For 8 point defects in crystals that contain aluminium I computed the change in volume per atom and distance to the site's neighbours with PBE in VASP 6.6.1, and the results are collected in the table below.

```
crystal      crystal structure                      defect  change in volume (%)  mean distance to neighbours (Å)
Ta3Al5                    Pmmm                      20% Sn                 4.979                             2.96
Al2HgS4                 spinel  Bi-doped, cell of 28 atoms                 2.956                             2.66
AlGaCu2S4                  I-4  Cd-doped, cell of 32 atoms                 1.989                             2.51
AlGa3In2Sb6                 Cm  Te-doped, cell of 24 atoms                 1.411                             2.87
AlRh                 CsCl type                    6.25% Mo                 1.385                             2.63
Al2SbP                    Ima2  Si-doped, cell of 32 atoms                 0.518                             2.47
ZrAl3                   I4/mmm                    8.33% Ga                -0.077                             2.95
AlIn5Sb6                    Cm                      10% Cd                -0.611                             2.82
```

Of all the entries, Ta3Al5 with 20% Sn shows the largest change in volume per atom (4.979 %) and AlIn5Sb6 with 10% Cd the smallest (-0.611 %). Sorting by distance to the site's neighbours tells little about the change in volume per atom here, as the two do not appear to be related. Despite a very similar distance to the site's neighbours, 2.96 Å and 2.95 Å, the change in volume per atom of Ta3Al5 with 20% Sn (4.979 %) is clearly different from that of ZrAl3 with 8.33% Ga (-0.077 %).